**Films that contain boron compared by work function and density of states near the Fermi level**

For 13 films that contain boron, the following table gives the work function and density of states near the Fermi level as calculated with PBE in GPAW 26.7.0. The structures used here come from an earlier relaxation with PBEsol.

| crystal | crystal structure | film | work function (eV) | DOS within 0.2 eV of the Fermi level (states/eV per atom) |
|---|---|---|---|---|
| YB2C2(101) | P4/mbm | 5.8 Å | 3.49 | 0.335 |
| B3SbP2(110) | – | 10 Å, Sb at the surface | 3.81 | 0.170 |
| TiB(001) | Pnma | 6.8 Å | 3.67 | 0.791 |
| MoB2(10-10) | P6_3/mmc | 10.1 Å | 4.37 | 0.304 |
| ScB2(11-20) | – | 11 Å, Sc at the surface | 3.69 | 0.377 |
| OsB2(100) | Pmmn | 8.6 Å | 5.08 | 0.249 |
| Ta2BP(11-20) | R-3m | 10.0 Å | 4.43 | 0.370 |
| FeB(001) | Pnma | 5.9 Å | 4.72 | 0.590 |
| TiB2(11-20) | P6/mmm | 10.6 Å | 4.70 | 0.452 |
| Sc5Al2B14(11-20) | – | 11 Å, Al at the surface | 5.15 | 0.263 |
| Co2AuRe3B3(100) | – | 8 Å, Au at the surface | 5.27 | 0.653 |
| MoB4(110) | Immm | 10.1 Å | 5.04 | 0.242 |
| Sc5Zr2B14(11-20) | – | 11 Å, Zr at the surface | 3.78 | 0.411 |

Looking down the work function column, the largest value belongs to Co2AuRe3B3(100) (5.27 eV) and the smallest to YB2C2(101) (3.49 eV). Sorting by work function leaves the density of states near the Fermi level scattered without a clear pattern. TiB(001) and ScB2(11-20) have nearly the same work function (3.67 eV and 3.69 eV), but their density of states near the Fermi level differs clearly (0.791 states/eV per atom against 0.377 states/eV per atom).